The following table contains the distance to the site's neighbours and change in volume per atom of 18 arsenic-doped crystals. These values were obtained by calculation with r2SCAN, run in the unnamed plane-wave code.

```
crystal     crystal structure                      defect  mean distance to neighbours (Å)  change in volume (%)
TaSi4C5                   R3m  As-doped, cell of 40 atoms                             2.22                 3.432
Ga2O3                    C2/m  As-doped, cell of 30 atoms                             1.95                 2.539
YN                  rock salt  As-doped, cell of 54 atoms                             2.64                 2.419
Cu2O                    Pn-3m  As-doped, cell of 24 atoms                             2.12                 2.090
ThCoSi3                  I4mm  As-doped, cell of 25 atoms                             2.31                 0.987
ZrHfTi2Si8               Amm2  As-doped, cell of 36 atoms                             2.68                 0.704
HgS               zinc blende  As-doped, cell of 54 atoms                             2.50                 0.501
AlSiP3                   Pnma  As-doped, cell of 40 atoms                             2.35                 0.489
GeSn                 wurtzite  As-doped, cell of 48 atoms                             2.71                 0.346
WSiGe                    Pmmn  As-doped, cell of 24 atoms                             2.70                 0.339
Nb5Si3               P6_3/mcm  As-doped, cell of 32 atoms                             2.83                 0.269
Si6Ge3Sn                 Imm2  As-doped, cell of 30 atoms                             2.46                 0.205
Si3Ge5                   P3m1  As-doped, cell of 72 atoms                             2.47                 0.188
BaMgAgGe2               I-4m2  As-doped, cell of 25 atoms                             2.78                 0.104
SiSn2Pb                P2_1/m  As-doped, cell of 32 atoms                             2.69                -1.195
GeTe                      R3m  As-doped, cell of 32 atoms                             2.89                -1.607
HgTe              zinc blende  As-doped, cell of 32 atoms                             2.58                -1.715
ScInTe2                   R3m  As-doped, cell of 28 atoms                             2.75                -1.954
```

A smaller distance to the site's neighbours was usually found in the crystals whose change in volume per atom was larger. One exception was As-doped Nb5Si3, whose change in volume per atom of 0.269 % was larger than the -1.715 % of As-doped HgTe, while its distance to the site's neighbours, 2.83 Å, was larger than that of As-doped HgTe, 2.58 Å.